Crystals that contain phosphorus: longitudinal speed of sound and shear modulus

We calculated longitudinal speed of sound and shear modulus for 11 crystals that contain phosphorus with GFN1-xTB, using tblite, and put the results in the table below.

```
crystal             longitudinal speed of sound (km/s)  shear modulus (GPa)
In3AsP2 (C222_1)                                   4.3                   21
In7AsP6 (Cm)                                       4.5                   23
Al2Ga2SbAs2P (P2)                                  4.8                   27
Al3Ga2InAs3P3 (P1)                                 5.0                   27
Al2Ga2SbAsP2 (C2)                                  5.2                   31
Ga3AsP2 (I-4m2)                                    5.2                   35
Al4GaIn3As2P6 (Cm)                                 5.2                   27
AlGaIn2P4 (P3m1)                                   5.3                   30
Al2GaAs2P (I-4m2)                                  5.3                   33
Al5As3P2 (Imm2)                                    5.9                   32
Al4GaAsP4 (I-4)                                    6.4                   36
```

Roughly speaking, crystals with a higher longitudinal speed of sound tend to have a higher shear modulus too. One exception is AlGaIn2P4 against Ga3AsP2: AlGaIn2P4 has the higher longitudinal speed of sound (5.3 km/s versus 5.2 km/s), but its shear modulus is lower, 30 GPa versus 35 GPa. Of the crystals listed, 5 contain indium. Their shear modulus averages 26 GPa, against 32 GPa for the remaining ones.